Below are the elastic constant C33, band gap and Poisson's ratio of 9 crystals that contain strontium. All values come from calculations with PBEsol in the unnamed code.

| crystal | structure | C33 (GPa) | band gap (eV) | Poisson's ratio |
|---|---|---|---|---|
| Sr5Br8Cl2 | P4/n | 35.5 | 4.5 | 0.29 |
| SrMg2AlIn | I4mm | 64.2 | 0.0 | 0.37 |
| BaSrBiCl | P4/mmm | 80.7 | 0.0 | 0.27 |
| SrCaTe2 | P4/mmm | 90.2 | 1.5 | 0.24 |
| Sr2NiCuAs2 | P-6m2 | 98.4 | 0.0 | 0.26 |
| SrMnWO6 | P312 | 116.5 | 1.6 | 0.31 |
| SrCuN | P6_3/mmc | 146.5 | 0.0 | 0.28 |
| Sr4CaO5 | I4/m | 188.5 | 3.3 | 0.24 |
| SrPd5 | P6/mmm | 250.3 | 0.0 | 0.31 |

No clear link between the Poisson's ratio and the band gap appears among these crystals. Measured band gaps are usually larger than those calculated with PBEsol.